This entry gives the calculated Debye temperature, maximum zone-centre phonon frequency without LO shift and entropy at 298 K for 7 crystals of three elements, obtained with PBEsol in VASP.

| crystal | elastic Debye temperature (K) | max. phonon at Γ, no LO shift (cm⁻¹) | entropy at 298 K (J/(K·mol of atoms)) |
|---|---|---|---|
| AlGa3O6 (R3) | 670.53 | 686.6 | 15.22 |
| ZrHfC2 (P4/mmm) | 607.95 | 564.0 | 17.88 |
| BaSb2O6 (P-31m) | 362.24 | 642.8 | 21.28 |
| CaRu2As2 (I4/mmm) | 369.72 | 284.0 | 31.21 |
| NaLaS2 (R-3m) | 289.93 | 242.0 | 33.84 |
| Lu3InC (Pm-3m) | 328.76 | 380.3 | 37.08 |
| K2CuP (Cmcm) | 233.60 | 354.1 | 38.75 |

- At 38.75 J/(K·mol of atoms), the entropy at 298 K of K2CuP is the highest in the table. The lowest entropy at 298 K belongs to AlGa3O6, with 15.22 J/(K·mol of atoms).
- In most pairs of crystals, the one with the higher entropy at 298 K has the lower Debye temperature.
- Against the trend, the Debye temperature of CaRu2As2 is higher than that of BaSb2O6, 369.72 K against 362.24 K, although its entropy at 298 K is higher, 31.21 J/(K·mol of atoms) against 21.28 J/(K·mol of atoms).